**Maximum atomic spin moment and density of states near the Fermi level of films that contain cobalt**

For 10 films that contain cobalt, the maximum atomic spin moment and density of states near the Fermi level were computed at the PBEsol level with Quantum ESPRESSO. The table gives the results.

| crystal | crystal structure | film | max. spin moment of an atom (μB) | DOS within 0.2 eV of the Fermi level (states/eV per atom) |
|---|---|---|---|---|
| Co2NiCu3(11-20) | – | 7 Å, Ni at the surface | 1.673 | 1.02 |
| CoCu2(001) | I4/mmm | 16.5 Å | 1.686 | 0.85 |
| Co2RhRu2(11-20) | R3m | 7.8 Å | 1.756 | 1.48 |
| Co3Ir2(0001) | – | 10 Å, Ir at the surface | 1.771 | 1.06 |
| CoCu(11-20) | WC type | 9.9 Å | 1.868 | 1.08 |
| CdCoTe2(11-20) | R3m | 6.4 Å | 1.970 | 1.01 |
| Co2Pd3(001) | – | 10 Å, Co at the surface | 2.138 | 1.28 |
| FeCoNi(100) | C2/m | 6.0 Å | 2.744 | 0.93 |
| FeCo3(001) | – | 14 Å, Fe at the surface | 2.759 | 1.13 |
| Fe2CoNi(110) | P4/mmm | 6.1 Å | 2.877 | 0.91 |

Knowing the density of states near the Fermi level of a crystal here says little about its maximum atomic spin moment.